Computed lattice parameter c and mean nearest-neighbour distance for crystals of space group Fddd that contain oxygen

Below are lattice parameter c and mean nearest-neighbour distance for 9 crystals of space group Fddd that contain oxygen. All numbers come from our own PBE calculations in the unnamed code.

```
crystal  c (Å)  mean nearest-neighbour distance (Å)
AuHO      9.66                               1.8843
LiAuO     9.81                               2.0102
ScHO      9.94                               2.0629
InHO     10.07                               2.0509
InOF     10.36                               2.1696
YHO      10.74                               2.2317
InClO    11.02                               2.3166
InBrO    11.38                               2.3580
LaHO     11.56                               2.4098
```

The mean nearest-neighbour distance is largest for LaHO (2.4098 Å) and smallest for AuHO (1.8843 Å). The mean nearest-neighbour distance and the lattice parameter c tend to rise together here: a larger mean nearest-neighbour distance usually comes with a larger lattice parameter c.

Not every pair follows the pattern. For ScHO and InHO, the mean nearest-neighbour distances are 2.0629 Å and 2.0509 Å, so ScHO has the larger mean nearest-neighbour distance, yet the lattice parameters c are 9.94 Å and 10.07 Å, and the lattice parameter c of ScHO is the smaller one. Down one group of the periodic table the mean nearest-neighbour distance increases step by step: ScHO 2.0629 Å, YHO 2.2317 Å, LaHO 2.4098 Å.